17 crystals of space group Imma were calculated with SevenNet-l3i5 in SevenNet 0.13.0. The table gives their bulk modulus, longitudinal speed of sound, transverse speed of sound and formation energy.

```
crystal    bulk modulus (GPa)  longitudinal speed of sound (km/s)  transverse speed of sound (km/s)  formation energy (eV/atom)
TaCoIr                 303.26                               5.021                              2.29                     -0.3909
TiCoIr                 202.71                               4.923                              2.29                     -0.4700
CdAl2O4                186.58                               7.592                              3.90                     -2.2535
CoRh                   182.44                               5.258                              2.83                      0.1004
LaYHf2O7               166.52                               6.108                              3.40                     -3.5773
MnCoIr                 160.08                               4.662                              2.56                      0.2157
ZnAlInO4               159.76                               6.769                              3.59                     -2.0062
CaZrO3                 152.91                               7.691                              4.28                     -3.2258
GaBiO3                 148.84                               5.007                              2.52                     -1.4590
MgGaInO4               142.80                               6.467                              3.38                     -1.9734
ScFeCo                 103.02                               4.795                              2.30                     -0.3691
BaYO3                   93.97                               5.164                              2.56                     -2.7179
Sn3PbSeS3               52.90                               3.760                              1.96                     -0.4381
NaSnS2                  44.07                               4.458                              2.50                     -0.7181
BaSrCl2F2               40.30                               3.910                              2.03                     -3.2907
VSbSe4                  30.80                               2.922                              1.43                     -0.3929
K2Mg2SbAs               23.05                               3.643                              2.02                     -0.6405
```

The transverse speed of sound and the longitudinal speed of sound tend to increase together across the table. The trend breaks for MnCoIr and TaCoIr. Although the transverse speed of sound of MnCoIr is higher, at 2.56 km/s against 2.29 km/s, its longitudinal speed of sound of 4.662 km/s is lower than the 5.021 km/s of TaCoIr. For the remaining entries the mean longitudinal speed of sound is 4.335 km/s, against 6.400 km/s for the 7 that contain oxygen. The longitudinal speed of sound is highest for CaZrO3 at 7.691 km/s and lowest for VSbSe4 at 2.922 km/s.